For 9 crystals that contain manganese, the maximum atomic spin moment and mean nearest-neighbour distance were calculated with PBEsol in VASP and collected in the table below. The column of mean atomic mass was derived from the chemical formula alone and was not calculated.

```
crystal	mean atomic mass (u)	max. spin moment of an atom (μB)	mean nearest-neighbour distance (Å)
Mn2S3O (Pmn2_1)	37.01	2.70	2.08
MnN (rock salt)	34.47	2.52	2.02
Mn2Ni4PdPt (Pmmm)	80.77	3.30	2.57
Mn5Co3 (I4/mmm)	56.44	0.23	2.43
Mn2InAu (P4/mmm)	105.42	3.51	2.73
KNaMnF4 (I4mm)	27.57	4.54	2.15
MnBO3 (R-3c)	22.75	3.73	1.51
MnGa4FeO8 (F-43m)	36.98	4.36	2.00
MnFeNiO4 (Imma)	33.35	3.40	1.91
```

A higher mean atomic mass tended to go with a larger mean nearest-neighbour distance in this table. MnGa4FeO8 and KNaMnF4 did not fit this. The mean atomic mass of MnGa4FeO8 was higher (36.98 u against 27.57 u), but its mean nearest-neighbour distance, 2.00 Å, was smaller than the 2.15 Å of KNaMnF4. The mean nearest-neighbour distance was largest for Mn2InAu and smallest for MnBO3, with values of 2.73 Å and 1.51 Å.